### Crystals of space group R-3m and their calculated effective hole mass, volume per atom and lattice thermal conductivity at 300 K

For 8 crystals of space group R-3m, the effective hole mass, volume per atom and lattice thermal conductivity at 300 K were calculated with PBEsol, using GPAW 26.7.0, and are collected in the table that follows.

| crystal | hole mass (mₑ) | volume per atom (Å³) | lattice thermal conductivity at 300 K (W/(m K)) |
|---|---|---|---|
| Sr2AsBr | 0.5 | 32.1 | 2 |
| Ca2AsBr | 0.5 | 27.5 | 2 |
| NaInSe2 | 0.6 | 23.7 | 2 |
| CsScSe2 | 0.4 | 28.1 | 3 |
| RbLuS2 | 0.5 | 25.3 | 5 |
| NaTlO2 | 1.1 | 13.4 | 5 |
| NaCoO2 | 4.3 | 9.3 | 37 |
| B6P | 0.7 | 8.7 | 200 |

On the whole, crystals with a higher lattice thermal conductivity at 300 K have a smaller volume per atom. Consider, as a counterexample, CsScSe2 and NaInSe2. The lattice thermal conductivity at 300 K is 3 W/(m K) for CsScSe2 and 2 W/(m K) for NaInSe2, whereas the volume per atom is 28.1 Å³ and 23.7 Å³, so the volume per atom of CsScSe2 is larger despite its higher lattice thermal conductivity at 300 K.